Crystals that contain cobalt: product of resistivity and mean free path and c-axis Drude plasma energy

For 7 crystals that contain cobalt, product of resistivity and mean free path and c-axis Drude plasma energy were calculated with PBEsol, using Quantum ESPRESSO.

| crystal | structure | resistivity × mean free path (×10⁻¹⁶ Ω m²) | c-axis Drude plasma energy (eV) |
|---|---|---|---|
| CoRh | R-3m | 4.3 | 6.92 |
| CoAu | P4/mmm | 7.0 | 6.72 |
| CoOs | WC type | 5.4 | 5.89 |
| HfCo2Si2 | I4/mmm | 12.2 | 5.70 |
| NbGaCo2 | P4/mmm | 8.2 | 5.23 |
| TiAl2Co | P4/mmm | 9.8 | 4.58 |
| CoRuSiGe | P4mm | 11.6 | 3.63 |

- Product of resistivity and mean free path ranges from 4.3 ×10⁻¹⁶ Ω m² for CoRh to 12.2 ×10⁻¹⁶ Ω m² for HfCo2Si2.
- Crystals with a higher c-axis Drude plasma energy mostly have a smaller product of resistivity and mean free path.
- HfCo2Si2 does not fit this trend. Its c-axis Drude plasma energy is higher than that of TiAl2Co (5.70 eV against 4.58 eV), yet its product of resistivity and mean free path is larger (12.2 ×10⁻¹⁶ Ω m² against 9.8 ×10⁻¹⁶ Ω m²).